For each of 7 crystals with the half-Heusler structure, the table gives elastic constant C44, Debye temperature, lattice parameter a and formation energy. These are SevenNet-0 results obtained with SevenNet.

| crystal | C44 (GPa) | elastic Debye temperature (K) | a (Å) | formation energy (eV/atom) |
|---|---|---|---|---|
| AlInPd | 12.58 | 170.7 | 6.21 | -0.496 |
| CoPtSi | 47.01 | 274.4 | 5.53 | -0.494 |
| LuHgSn | 6.61 | 68.5 | 6.85 | -0.366 |
| VNiSi | 44.44 | 374.1 | 5.46 | -0.336 |
| MgHgBi | 4.62 | 69.5 | 7.02 | -0.061 |
| AlCoNi | 37.42 | 338.0 | 5.48 | -0.013 |
| KInRh | 12.67 | 204.2 | 6.83 | 0.254 |

The highest elastic constant C44 belongs to CoPtSi, at 47.01 GPa. The lowest belongs to MgHgBi, at 4.62 GPa. Crystals with a higher elastic constant C44 mostly have a smaller lattice parameter a. CoPtSi and VNiSi depart from this. The elastic constant C44 of CoPtSi is higher (47.01 GPa against 44.44 GPa), but its lattice parameter a is larger (5.53 Å against 5.46 Å).